Crystals that contain tantalum: density of states near the Fermi level and Fermi velocity

The table below lists density of states near the Fermi level and Fermi velocity for 9 crystals that contain tantalum, calculated with SCAN in GPAW. Structural relaxation was done beforehand with PBE.

| crystal | structure | DOS within 0.2 eV of the Fermi level (states/eV per atom) | mean Fermi velocity (×10⁵ m/s) |
|---|---|---|---|
| TaV | Cmmm | 1.7 | 4.043 |
| TaCo2Ru | P4/mmm | 0.9 | 3.408 |
| TaNbC2 | P-6m2 | 0.8 | 3.419 |
| TaNbMo2 | P2/m | 0.7 | 6.097 |
| TaWMo2 | P2/m | 0.4 | 7.654 |
| TaW2 | I4/mmm | 0.4 | 8.213 |
| TaNbC2 | R-3m | 0.3 | 7.725 |
| TaC | rock salt | 0.3 | 10.075 |
| Ta2C | CdI2 type | 0.2 | 4.373 |

The highest density of states near the Fermi level in the table belongs to TaV (1.7 states/eV per atom), the lowest to Ta2C (0.2 states/eV per atom). Crystals with a higher density of states near the Fermi level tend to have a lower Fermi velocity, though not in every case. Compare TaW2 and Ta2C: density of states near the Fermi level 0.4 states/eV per atom and 0.2 states/eV per atom, Fermi velocity 8.213 ×10⁵ m/s and 4.373 ×10⁵ m/s. Here the crystal with the higher density of states near the Fermi level has the higher Fermi velocity, against the trend. For the 4 entries that contain carbon, the mean density of states near the Fermi level is 0.4 states/eV per atom. The remaining entries give 0.8 states/eV per atom.